### Numerical experiment: formation energy, density and mean nearest-neighbour distance of crystals of three elements

PBEsol calculations in CP2K supplied the formation energy, density and mean nearest-neighbour distance of the 7 crystals of three elements in the following table. The mean atomic mass is fixed by the composition and is not an outcome of the calculations.

```
crystal            formation energy (eV/atom)  density (g/cm³)  mean atomic mass (u)  mean nearest-neighbour distance (Å)
NbCo2Mo (Cmmm)                          0.005            9.788                    77                                 2.62
TiBiO3 (R-3c)                          −2.137            8.336                    61                                 2.10
LiAl2Pt (Heusler)                      −0.822            7.643                    64                                 2.62
Sr2PdO3 (Immm)                         −2.129            6.114                    55                                 2.16
InB3N4 (P-43m)                         −0.347            5.205                    25                                 1.71
LiAlBr4 (Cmmm)                         −1.350            3.884                    59                                 2.52
Si3SnO8 (P3m1)                         −2.170            2.308                    28                                 1.64
```

On the whole, the mean nearest-neighbour distance is larger where the mean atomic mass is higher. TiBiO3 and Sr2PdO3 do not fit the pattern. With 61 u, TiBiO3 has a higher mean atomic mass than Sr2PdO3 with 55 u, yet the mean nearest-neighbour distance of TiBiO3 (2.10 Å) is smaller than that of Sr2PdO3 (2.16 Å).